## Results for films that contain silicon, electron affinity and band gap

With PBE+rVV10L in VASP 6.6.1, the electron affinity and band gap were calculated for 6 films that contain silicon. The results are listed in the table. Relaxation of the structures was done beforehand, with PBE.

```
crystal,crystal structure,film,electron affinity (eV),band gap (eV)
ZrSiO4(001),I4_1/a,5.3 Å,3.3,4.0
SiC(10-10),wurtzite,"10.7 Å, H-capped",2.3,2.7
SiGe(11-20),P3m1,"7.9 Å, H-capped",3.4,1.2
Si2Ge(010),Imm2,"11.8 Å, H-capped",3.7,0.9
Si3Ge4C(11-20),P3m1,9.5 Å,4.5,0.3
SnGeSiC(11-20),P3m1,7.5 Å,4.4,0.1
```

A tendency is seen between band gap and electron affinity. Where the band gap is larger, the electron affinity is mostly smaller. One exception is ZrSiO4(001) compared with SiC(10-10): ZrSiO4(001) has the larger band gap of the two (4.0 eV against 2.7 eV), yet its electron affinity is larger (3.3 eV against 2.3 eV). Of all entries, the band gap of ZrSiO4(001) is largest (4.0 eV). That of SnGeSiC(11-20) is smallest (0.1 eV).